Listed here are 9 films that contain cobalt with their net spin moment per atom and density of states near the Fermi level, each obtained from an LDA calculation in SIESTA 5.4.2. These results rest on structures relaxed earlier with PBEsol.

```
crystal          crystal structure    film  net moment per atom (μB)  DOS within 0.2 eV of the Fermi level (states/eV per atom)
AlCo2Cu2(110)                 Imm2   4.1 Å                      0.55                                                      0.849
Co2Ni3(001)                   Immm   6.1 Å                      1.12                                                      1.255
Al3Co(11-20)                  R-3m   8.4 Å                      0.13                                                      0.756
TiCo2Sn(110)               Heusler   4.2 Å                      0.00                                                      1.003
Co2NiCu2(001)                 Immm  18.6 Å                      0.71                                                      1.192
Co2Ni2Cu(10-11)               R-3m   8.5 Å                      0.91                                                      1.245
CoRuSi2(001)                  P2_1  13.7 Å                      0.04                                                      0.594
Co5Ni(001)                    P2/m  18.0 Å                      1.42                                                      1.165
CoNiSi2(110)                  Pmm2   6.5 Å                      0.00                                                      0.601
```

As a rule, a higher density of states near the Fermi level goes along with a larger net spin moment per atom in this table. For TiCo2Sn(110) and Al3Co(11-20), things go the other way: TiCo2Sn(110) leads in density of states near the Fermi level with 1.003 states/eV per atom against 0.756 states/eV per atom, but its net spin moment per atom is smaller, at 0.00 μB compared with 0.13 μB. Taking the 5 crystals that contain nickel separately, their mean net spin moment per atom is 0.83 μB, and that of the others 0.18 μB.